Films that contain selenium and their surface energy and mean nearest-neighbour distance

We calculated the surface energy and mean nearest-neighbour distance of 9 films that contain selenium with LDA, using SIESTA 5.4.2, and the results are listed below.

```
crystal,crystal structure,film,surface energy (J/m²),mean nearest-neighbour distance (Å)
SrSe(110),rock salt,15.4 Å,0.972,3.0155
SnPb2TeSe2(110),I4/mmm,6.1 Å,0.317,2.8419
SnPbTeSe(100),P4/nmm,6.6 Å,0.582,2.8197
GeSnSe2(110),Cmc2_1,4.2 Å,0.341,2.6390
HgSe(110),zinc blende,13.0 Å,0.358,2.5896
ZnHgTeSe(11-20),P3m1,4.3 Å,0.311,2.4901
MgZnSeS(11-20),P3m1,12.1 Å,0.524,2.3714
Cu2GeSe3(010),Imm2,17.8 Å,0.537,2.3544
Zn2SeS(11-20),P3m1,5.8 Å,0.606,2.3060
```

Knowing the surface energy of one of these crystals tells you little about its mean nearest-neighbour distance. SrSe(110) comes out on top in surface energy, at 0.972 J/m², while ZnHgTeSe(11-20) sits at the bottom with 0.311 J/m².